Here we look at 9 crystals that contain phosphorus. Their Young's modulus, Poisson's ratio and isotopically pure lattice thermal conductivity at 300 K, as listed below, are results of calculations with PET-OMAD-S, performed in UPET.

| crystal | Young's modulus (GPa) | Poisson's ratio | lattice thermal conductivity at 300 K, single isotopes (W/(m K)) |
|---|---|---|---|
| Ba2PCl (R-3m) | 40.1 | 0.272 | 2 |
| LiZnP (half-Heusler) | 128.3 | 0.186 | 9 |
| Al2InBiP2 (Cm) | 74.5 | 0.294 | 10 |
| Al2InAsP2 (I-4m2) | 89.0 | 0.293 | 24 |
| Al3InP4 (P-43m) | 97.1 | 0.294 | 26 |
| Al2GaAs2P (I-4m2) | 96.8 | 0.273 | 27 |
| Ga2In5P7 (R3m) | 85.7 | 0.291 | 27 |
| AlIn2P3 (Imm2) | 85.3 | 0.298 | 28 |
| AlIn4P5 (R3m) | 84.3 | 0.295 | 29 |

In most cases, a crystal whose isotopically pure lattice thermal conductivity at 300 K is higher also has a Poisson's ratio that is higher. Not every crystal fits this picture. For Al2GaAs2P the isotopically pure lattice thermal conductivity at 300 K is 27 W/(m K), which is higher than the 10 W/(m K) of Al2InBiP2, but for Al2InBiP2 the Poisson's ratio is 0.294, and that of Al2GaAs2P, 0.273, is lower.